Calculated electron affinity and minimum direct gap for films that contain selenium

I ran HSE03 calculations in VASP for 6 films that contain selenium, and the table gives the resulting electron affinity and minimum direct gap. I used structures that had been relaxed beforehand with r2SCAN.

```json
[
  {"crystal": "Sn4PbSe5(110)", "crystal structure": "I4/mmm", "film": "9.0 Å", "electron affinity (eV)": 3.651, "minimum direct gap (eV)": 0.61},
  {"crystal": "Ge4SnTe4Se(11-20)", "crystal structure": "R3m", "film": "6.3 Å", "electron affinity (eV)": 4.258, "minimum direct gap (eV)": 1.04},
  {"crystal": "ZnHgTeSe(11-20)", "crystal structure": "P3m1", "film": "12.9 Å", "electron affinity (eV)": 4.435, "minimum direct gap (eV)": 1.26},
  {"crystal": "CdHgSeS(11-20)", "crystal structure": "R3m", "film": "8.5 Å", "electron affinity (eV)": 4.393, "minimum direct gap (eV)": 1.69},
  {"crystal": "Hg2TeSe(11-20)", "crystal structure": "R3m", "film": "4.6 Å", "electron affinity (eV)": 3.822, "minimum direct gap (eV)": 1.72},
  {"crystal": "Cd5Te4Se(100)", "crystal structure": "I-4m2", "film": "6.8 Å", "electron affinity (eV)": 3.758, "minimum direct gap (eV)": 1.90}
]
```

The minimum direct gap did not follow the electron affinity in any clear way here. The smallest minimum direct gap belonged to Sn4PbSe5(110) (0.61 eV) and the largest minimum direct gap to Cd5Te4Se(100) (1.90 eV).